### Table of effective hole mass and band gap for crystals of three elements

The data set covers 15 crystals of three elements. Their effective hole mass and band gap are computed values, from r2SCAN calculations run in GPAW. Geometry relaxation was done separately with PBEsol, and the resulting structures were used as they stood. The mean atomic mass is not a calculated result. It follows directly from the chemical formula.

| crystal | hole mass (mₑ) | band gap (eV) | mean atomic mass (u) |
|---|---|---|---|
| GeSnO4 (I-4m2) | 2.957 | 1.900 | 43 |
| TaAlO4 (I-4m2) | 2.687 | 2.756 | 45 |
| HfGeO4 (Cmmm) | 1.677 | 2.215 | 53 |
| Cs2TeBr6 (Fm-3m) | 1.509 | 2.144 | 97 |
| Li8Te3S (Pm-3m) | 0.526 | 2.831 | 39 |
| Al2PN (Cm) | 0.456 | 0.793 | 25 |
| NaGaTe2 (I-42d) | 0.418 | 2.015 | 87 |
| AlBP2 (P3m1) | 0.412 | 0.621 | 25 |
| PtAsN (P2_13) | 0.397 | 0.945 | 95 |
| Ga5In3N8 (Pm) | 0.346 | 1.221 | 50 |
| MgCd2Te3 (P3m1) | 0.280 | 1.661 | 105 |
| Li5BiO (F-43m) | 0.188 | 0.603 | 37 |
| Al3GaSb4 (I-42m) | 0.173 | 1.169 | 80 |
| GaAgTe2 (I-42d) | 0.160 | 0.751 | 108 |
| MgHg2Te3 (P3m1) | 0.094 | 0.361 | 135 |

Crystals with a larger effective hole mass generally also have a larger band gap, although the pattern is not without exceptions. GeSnO4 and Li8Te3S go against this tendency. The effective hole mass of GeSnO4 is larger (2.957 mₑ compared with 0.526 mₑ), but its band gap, at 1.900 eV, is smaller than the 2.831 eV of Li8Te3S. Al2PN and MgCd2Te3 also run against the trend. At 0.456 mₑ, the effective hole mass of Al2PN is larger than that of MgCd2Te3, which is 0.280 mₑ. Even so, Al2PN has the smaller band gap: 0.793 eV, compared with 1.661 eV for MgCd2Te3. Although their effective hole mass is almost identical, 0.418 mₑ for NaGaTe2 and 0.412 mₑ for AlBP2, the two differ markedly in band gap: 2.015 eV against 0.621 eV.